We calculated the minimum direct gap and shear modulus of 10 crystals that contain germanium with r2SCAN+rVV10 in the unnamed code. The table collects the results.

| crystal | minimum direct gap (eV) | shear modulus (GPa) |
|---|---|---|
| HfZnGe2O5 (P3m1) | 0.388 | 18.02 |
| GeTe (Pnma) | 0.395 | 28.83 |
| SiGe (wurtzite) | 0.793 | 63.55 |
| SiGe3 (P-4m2) | 0.845 | 59.59 |
| GeSe (Pnma) | 1.021 | 19.49 |
| GeS (Pnma) | 1.270 | 22.94 |
| SiGe (Imm2) | 1.302 | 63.12 |
| SiGe (zinc blende) | 2.225 | 63.78 |
| PbGeO3 (Cmcm) | 2.304 | 71.58 |
| ZrGe3O8 (Cmmm) | 2.697 | 126.22 |

A larger minimum direct gap mostly goes with a higher shear modulus. GeS runs against this tendency: its minimum direct gap is larger than that of SiGe (wurtzite) (1.270 eV vs. 0.793 eV), but its shear modulus is lower (22.94 GPa vs. 63.55 GPa).